The values in the following table, the net spin moments per atom of 9 crystals of space group R-3m that contain copper, were obtained from LAK calculations in VASP 6.6.1. The crystal structures had been relaxed beforehand with a different method, PBEsol. Unlike the other columns, the mean atomic mass is not calculated but taken from the chemical formula.

| crystal | mean atomic mass (u) | net moment per atom (μB) |
|---|---|---|
| K4CuAs2 | 53 | 0.145 |
| FeCu | 60 | 1.406 |
| Ni3Cu | 60 | 0.542 |
| Co2NiCu | 60 | 1.093 |
| Co3Cu | 60 | 1.359 |
| NiCu | 61 | 0.279 |
| CoNiCu2 | 61 | 0.634 |
| Co2Cu3 | 62 | 0.731 |
| CoCu3 | 62 | 0.475 |

The largest net spin moment per atom belongs to FeCu (1.406 μB) and the smallest to K4CuAs2 (0.145 μB). Sorting the crystals by net spin moment per atom leaves their mean atomic mass without any recognisable pattern.